# Crystals that contain oxygen: band gap, maximum zone-centre phonon frequency without LO shift and minimum optical phonon frequency

This table gives 6 crystals that contain oxygen with their band gap, maximum zone-centre phonon frequency without LO shift and minimum optical phonon frequency, calculated in SIESTA 5.4.2 with PBE.

```
crystal           structure  band gap (eV)  max. phonon at Γ, no LO shift (cm⁻¹)  min. optical phonon at Γ (cm⁻¹)
LiNbO3                  R-3           3.83                                 760.2                            166.0
KNbO3      cubic perovskite           1.38                                 470.0                           −227.1
RbYSeO                 Pmm2           0.80                                 403.8                             37.5
Sr2HfNbO6            P4/mmm           0.00                                 773.4                           −125.6
YTiSO2               P4/mmm           0.00                                 529.6                           −164.6
LiAgO                P4/mmm           0.00                                 536.4                             72.3
```

Similar maximum zone-centre phonon frequency without LO shift, different band gap: LiNbO3 at 760.2 cm⁻¹ and 3.83 eV, Sr2HfNbO6 at 773.4 cm⁻¹ and 0.00 eV. Maximum zone-centre phonon frequency without LO shift and band gap are not clearly related here.

Phonon frequencies below zero denote imaginary modes and show that this form of the structure is unstable.